Results for crystals that contain calcium: mean nearest-neighbour distance and density

Below are 12 crystals that contain calcium. For each, the mean nearest-neighbour distance and density were calculated. The calculations used PBEsol in VASP 6.6.1.

| crystal | structure | mean nearest-neighbour distance (Å) | density (g/cm³) |
|---|---|---|---|
| CaMg | CsCl type | 3.40 | 1.77 |
| SrCa | Pmmm | 3.92 | 2.31 |
| SrCa | CsCl type | 3.89 | 2.33 |
| SrCa6Sn | P4/mmm | 3.55 | 2.54 |
| Ca4Cl5F3 | P-43m | 2.69 | 2.66 |
| Cs2CaV4O12 | P4/mmm | 1.88 | 3.52 |
| Ca3SnTe4 | Pm-3m | 3.16 | 4.94 |
| CaAg | CsCl type | 3.15 | 5.09 |
| Ca3HfGeO7 | I4mm | 2.03 | 5.32 |
| Sr3Ca3Au2Hg2 | Amm2 | 3.17 | 6.43 |
| CaNb2PbO6 | P4mm | 2.13 | 6.78 |
| CaZrIr6Si4 | P6/mmm | 2.53 | 12.26 |

The mean nearest-neighbour distance is largest for SrCa (Pmmm) and smallest for Cs2CaV4O12. The values are 3.92 Å and 1.88 Å. Where the density is higher, the mean nearest-neighbour distance is mostly smaller. Sr3Ca3Au2Hg2 and Cs2CaV4O12 break the tendency. With 6.43 g/cm³, the density of Sr3Ca3Au2Hg2 is higher than the 3.52 g/cm³ of Cs2CaV4O12. Its mean nearest-neighbour distance, 3.17 Å, is larger than the 1.88 Å of Cs2CaV4O12.